# Bulk modulus and longitudinal speed of sound across crystals of space group R3m that contain tellurium

Calculated values of the bulk modulus and longitudinal speed of sound are reported here for 16 crystals of space group R3m that contain tellurium. All calculations used PET-OMat-S as implemented in UPET. These results do not indicate whether each crystal can actually be prepared. Some of the crystals exist only in calculations.

| crystal | bulk modulus (GPa) | longitudinal speed of sound (km/s) |
|---|---|---|
| Cd8Te3Se4S | 40.16 | 3.31 |
| GeSnTeS | 30.12 | 3.15 |
| Sn4Te3S5 | 33.73 | 3.33 |
| Zn5Te2S3 | 53.45 | 4.30 |
| CdSnTeS | 23.17 | 2.63 |
| Cd4HgTe4Se | 35.43 | 3.03 |
| CdNiTeSe | 51.04 | 3.18 |
| CdPbTeSe | 45.70 | 2.99 |
| HgCdTe2 | 33.25 | 2.82 |
| LiInTe2 | 20.40 | 2.33 |
| Be3Cd2TeS4 | 59.49 | 4.71 |
| Y2Ni2SiTe | 85.38 | 4.88 |
| CdTe | 33.09 | 3.03 |
| Zn2Hg6Te6SeS | 37.16 | 2.83 |
| Mg2TeSe | 39.23 | 4.05 |
| GeSn4Te4S | 28.24 | 2.73 |

The bulk modulus ranges from 20.40 GPa for LiInTe2 to 85.38 GPa for Y2Ni2SiTe. A higher bulk modulus is, for the most part, accompanied by a higher longitudinal speed of sound.

The tendency does not hold for CdPbTeSe compared with Sn4Te3S5. Although the bulk modulus of CdPbTeSe is higher, 45.70 GPa as opposed to 33.73 GPa, its longitudinal speed of sound of 2.99 km/s is lower than the 3.33 km/s of Sn4Te3S5. The 4 crystals that contain tin have a mean bulk modulus of 28.81 GPa, compared with 44.48 GPa for the rest.